Computed band gaps across crystals of space group C2/m

What follows is a table of band gaps for 11 crystals of space group C2/m, computed with HSE06 in VASP 6.6.1. Structures came from an earlier relaxation with r2SCAN. Mean atomic masses are taken from the formulas rather than calculated.

```
crystal     band gap (eV)  mean atomic mass (u)
MnH4Cl2O2             5.1                    18
Ca3V2O8               5.1                    27
Ge6Te2Se3S            0.2                    80
HfTiSn2S8             1.0                    60
YSc4InN6              1.8                    39
ScInO3                4.6                    42
Pb8Se5S3              0.9                   134
Ca2LaTaO6             4.9                    50
Cu3Ag                 0.0                    75
Hf3As4                0.0                   119
Pt2WSnS8              0.0                    79
```

There is a tendency for band gap and mean atomic mass to move in opposite directions: where the band gap is larger, the mean atomic mass is usually lower. Compare Pb8Se5S3 with Cu3Ag: Pb8Se5S3 has the larger band gap, 0.9 eV against 0.0 eV, while its mean atomic mass of 134 u is higher than the 75 u of Cu3Ag. If you take the 4 crystals that contain oxygen, their band gap averages 4.9 eV, while the rest come to 0.6 eV.